**Computed change in volume per atom and distance to the site's neighbours of point defects in crystals that contain arsenic**

Gathered in the table are 11 point defects in crystals that contain arsenic, together with their change in volume per atom and distance to the site's neighbours as calculated with tblite 0.8.0 using GFN1-xTB.

\begin{tabular}{lrrrr}
\hline
crystal & crystal structure & defect & change in volume (\%) & mean distance to neighbours (Å) \\
\hline
InAs & Imm2 & Si-doped, +2.25\% biaxial strain in the (110) plane, cell of 32 atoms & -2.07 & 2.33 \\
Al2AsP & P-4m2 & 25\% S & 2.59 & 2.38 \\
BAs & zinc blende & In-doped, cell of 54 atoms & 3.23 & 2.40 \\
AlGaAsP & Pmm2 & 25\% Zn & 1.54 & 2.50 \\
GaAlAs2 & P3m1 & Mg-doped, cell of 32 atoms & 0.53 & 2.51 \\
Al3Ga2SbAs4 & R3m & Mg-doped, cell of 30 atoms & -0.82 & 2.54 \\
Al2GaAs2P & I-4m2 & 25\% Se & 5.29 & 2.57 \\
GaAs & Pa-3 & Se-doped, cell of 32 atoms & 1.52 & 2.63 \\
Al3AsP2 & Imm2 & Cd-doped, cell of 30 atoms & 2.11 & 2.69 \\
AlGa2As3 & Imm2 & Hg-doped, cell of 30 atoms & 1.39 & 2.70 \\
Ga4SbAs2P & R3m & Te-doped, cell of 32 atoms & 1.43 & 2.74 \\
\hline
\end{tabular}

Of the crystals in the table, Al2GaAs2P with 25% Se has the largest change in volume per atom, at 5.29 %, while Si-doped InAs has the smallest, at -2.07 %. Within this table, the distance to the site's neighbours and the change in volume per atom show no clear relation to each other. The 5 crystals that contain phosphorus have a mean change in volume per atom of 2.59 %, compared with 0.63 % for the remainder.